# Maximum atomic spin moment and maximum gap near the Fermi level of molybdenum-doped crystals

For 6 molybdenum-doped crystals, the table gives the maximum atomic spin moment and maximum gap near the Fermi level that PBE calculations in SIESTA yield.

| crystal | crystal structure | defect | max. spin moment of an atom (μB) | max. gap near the Fermi level (eV) |
|---|---|---|---|---|
| VO | R-3m | Mo-doped, cell of 32 atoms | 2.208 | 0.3 |
| VCu3S4 | P-43m | Mo-doped, cell of 32 atoms | 0.446 | 1.0 |
| AlIn3O6 | R3 | Mo-doped, cell of 40 atoms | 2.222 | 1.7 |
| Ba3Ta2CdO9 | P-3m1 | Mo-doped, cell of 30 atoms | 0.696 | 2.1 |
| ScGaIn2O6 | R3 | Mo-doped, cell of 40 atoms | 2.226 | 2.3 |
| CsReO4 | I4_1/amd | Mo-doped, cell of 24 atoms | 0.249 | 4.0 |

The maximum gap near the Fermi level ranges from 0.3 eV for Mo-doped VO to 4.0 eV for Mo-doped CsReO4. In this table, the maximum gap near the Fermi level and the maximum atomic spin moment show no clear relation.